# The density, mean nearest-neighbour distance and formation energy of crystals that contain titanium

Here we look at 11 crystals that contain titanium. For each one, the table gives the density, mean nearest-neighbour distance and formation energy as calculated with PET-OMat-S using UPET.

```
crystal       structure  density (g/cm³)  mean nearest-neighbour distance (Å)  formation energy (eV/atom)
TiAl               Pmm2              3.8                                 2.80                      -0.247
YTiSi            P4/nmm              4.4                                 2.79                      -0.677
ZrTiSi4            F222              4.5                                 2.61                      -0.512
TiNb2Si6           C222              5.1                                 2.57                      -0.539
Ti2V2Si4As3P       I4mm              5.2                                 2.55                      -0.533
Ti4VN5             R-3m              5.5                                 2.11                      -1.628
Ti4MoC5            R-3m              5.7                                 2.16                      -0.729
TiAs           P6_3/mmc              5.8                                 2.57                      -0.915
Zr5TiN6            Pmmm              6.9                                 2.25                      -1.783
TiPd6Si3Ge3       P-6m2              7.9                                 2.53                      -0.300
HfTiPb2N4            Cm              8.4                                 2.06                      -0.698
```

One trend stands out: when the mean nearest-neighbour distance is larger, the density is in most cases lower. Exceptions do occur, such as TiPd6Si3Ge3 compared with Ti4VN5. With 2.53 Å against 2.11 Å, TiPd6Si3Ge3 has the larger mean nearest-neighbour distance, but its density (7.9 g/cm³) is higher than that of Ti4VN5 (5.5 g/cm³).

Look at Ti2V2Si4As3P next to TiPd6Si3Ge3. Both have about the same mean nearest-neighbour distance (2.55 Å against 2.53 Å), but the density is 5.2 g/cm³ for Ti2V2Si4As3P and 7.9 g/cm³ for TiPd6Si3Ge3. Looking down the column, HfTiPb2N4 has the highest density in the table (8.4 g/cm³), while TiAl has the lowest (3.8 g/cm³). The 3 crystals that contain nitrogen have a mean density of 6.9 g/cm³. For the others, the mean is 5.3 g/cm³.